**The maximum shift of a host atom and defect formation energy of point defects in crystals that contain carbon**

What follows is a table of 15 point defects in crystals that contain carbon together with their maximum shift of a host atom and defect formation energy. The values are not measured but calculated, using PET-MAD-S 1.6 as implemented in UPET.

| crystal | crystal structure | defect | max. shift of a host atom (Å) | defect formation energy (eV) |
|---|---|---|---|---|
| Zr2InC | P6_3/mmc | Zr interstitial, cell of 33 atoms | 1.9 | 3.378 |
| Si5Ge2C3 | P3m1 | C vacancy (site 2 of 3), cell of 29 atoms | 1.4 | -0.778 |
| CaPbB4C4 | I422 | Ca interstitial, cell of 41 atoms | 0.3 | 1.573 |
| TiNbC2 | P4/mmm | B interstitial, cell of 33 atoms | 0.3 | 1.996 |
| SiGeC | P3m1 | Si-on-C antisite (next to 1 Ge and 3 Si), cell of 24 atoms | 0.2 | 1.000 |
| Hf2CN | C2/m | Hf vacancy (site 2 of 3), cell of 23 atoms | 0.2 | 6.172 |
| TaSiC2 | P6_3mc | Si-on-Ta antisite, cell of 32 atoms | 0.2 | -0.103 |
| TaNbC2 | R-3m | Nb vacancy, cell of 27 atoms | 0.1 | 3.953 |
| Zr3TaC4 | R-3m | Zr vacancy (site 1 of 2), cell of 31 atoms | 0.1 | 8.010 |
| ZrTa2C3 | P-3m1 | C vacancy (site 3 of 4), cell of 35 atoms | 0.1 | 1.432 |
| Zr3NbC4 | R-3m | C vacancy (next to 6 Zr), cell of 31 atoms | 0.1 | 1.254 |
| TaNbC | C2/m | C vacancy, +1.5% biaxial strain in the (11-20) plane, cell of 23 atoms | 0.1 | 2.947 |
| HfNbCN | R3m | Nb-on-Hf antisite, cell of 28 atoms | 0.0 | 1.187 |
| WMoC2 | Pmm2 | C vacancy (next to 4 Mo and 2 W), cell of 31 atoms | 0.0 | 1.952 |
| Hf4CN3 | Cmmm | N vacancy (site 1 of 2), cell of 31 atoms | 0.0 | 3.389 |

If one sets the defect formation energy against the maximum shift of a host atom, no consistent pattern emerges for these crystals. The defect formation energies range from -0.778 eV for the C vacancy in Si5Ge2C3 up to 8.010 eV for the Zr vacancy in Zr3TaC4.

The defect energies assume neutral defects and atoms exchanged with the pure elements.